Worked example with crystals that contain lanthanum: density, minimum direct gap and volume per atom

Here we look at 18 crystals that contain lanthanum. For each one, the table gives the density, minimum direct gap and volume per atom as calculated with PBEsol using VASP 6.6.1.

| crystal | structure | density (g/cm³) | minimum direct gap (eV) | volume per atom (Å³) |
|---|---|---|---|---|
| LaMg2TaO6 | C2/m | 5.8 | 3.22 | 13.35 |
| NaLaSn2O6 | P4/mmm | 6.2 | 2.18 | 13.21 |
| La2WO6 | Ccce | 7.0 | 3.14 | 14.63 |
| Ba2LaAg5O6 | C2/m | 7.5 | 1.19 | 16.66 |
| KLaSiS4 | P2_1/m | 3.2 | 2.53 | 25.08 |
| LaSBr | P4/nmm | 5.6 | 0.89 | 24.91 |
| BaLaBiCl8 | C2 | 4.5 | 3.13 | 25.69 |
| La2O3 | Pbcn | 6.4 | 3.93 | 16.78 |
| NaLaAu4O8 | I-4 | 9.6 | 1.63 | 13.39 |
| LaZnPO | R-3m | 5.8 | 1.16 | 17.93 |
| NaLaHf2O6 | Imm2 | 7.8 | 4.17 | 13.04 |
| LaYCu2Te2O2 | P4mm | 7.1 | 1.26 | 18.84 |
| La2ScGaO6 | P2_1/c | 6.5 | 4.30 | 12.42 |
| LaZnAgAs2 | P3m1 | 7.0 | 0.26 | 22.00 |
| La5YO9 | Cm | 6.6 | 3.90 | 15.52 |
| LaH3O3 | P6_3 | 4.6 | 3.96 | 9.72 |
| LaYIn2O6 | P3m1 | 6.9 | 1.62 | 13.38 |
| LaH3C3O6 | R3m | 3.3 | 4.06 | 10.47 |

Next, compare minimum direct gap and volume per atom. In this table, a larger minimum direct gap usually goes along with a smaller volume per atom. Not every pair follows it. Compare BaLaBiCl8 and Ba2LaAg5O6: the minimum direct gap of BaLaBiCl8 is 3.13 eV, that of Ba2LaAg5O6 is 1.19 eV, but for the volume per atom we find 25.69 Å³ for BaLaBiCl8 and 16.66 Å³ for Ba2LaAg5O6, so the volume per atom of BaLaBiCl8 is larger.